The table below lists the densities of states near the Fermi level of 6 crystals of space group P-4m2, calculated with PBEsol in GPAW. Structural relaxation was carried out separately, with r2SCAN, prior to these calculations. The mean atomic mass column is derived from the formula of each crystal, not calculated.

```json
[
  {"crystal": "In2BiAs", "mean atomic mass (u)": 128.4, "DOS within 0.2 eV of the Fermi level (states/eV per atom)": 0.434},
  {"crystal": "Ga2BiAs", "mean atomic mass (u)": 105.8, "DOS within 0.2 eV of the Fermi level (states/eV per atom)": 0.414},
  {"crystal": "SnPb3", "mean atomic mass (u)": 185.1, "DOS within 0.2 eV of the Fermi level (states/eV per atom)": 0.245},
  {"crystal": "Ge3C", "mean atomic mass (u)": 57.5, "DOS within 0.2 eV of the Fermi level (states/eV per atom)": 0.083},
  {"crystal": "Ge3Sn", "mean atomic mass (u)": 84.1, "DOS within 0.2 eV of the Fermi level (states/eV per atom)": 0.054},
  {"crystal": "Si7C", "mean atomic mass (u)": 26.1, "DOS within 0.2 eV of the Fermi level (states/eV per atom)": 0.044}
]
```

Reading down the density of states near the Fermi level column, the highest value is that of In2BiAs, 0.434 states/eV per atom, and the lowest value is that of Si7C, 0.044 states/eV per atom. Crystals with a higher density of states near the Fermi level tend to have a higher mean atomic mass as well. An exception: In2BiAs has a higher density of states near the Fermi level than SnPb3 (0.434 states/eV per atom and 0.245 states/eV per atom), but the mean atomic mass of In2BiAs, 128.4 u, is lower than that of SnPb3, 185.1 u.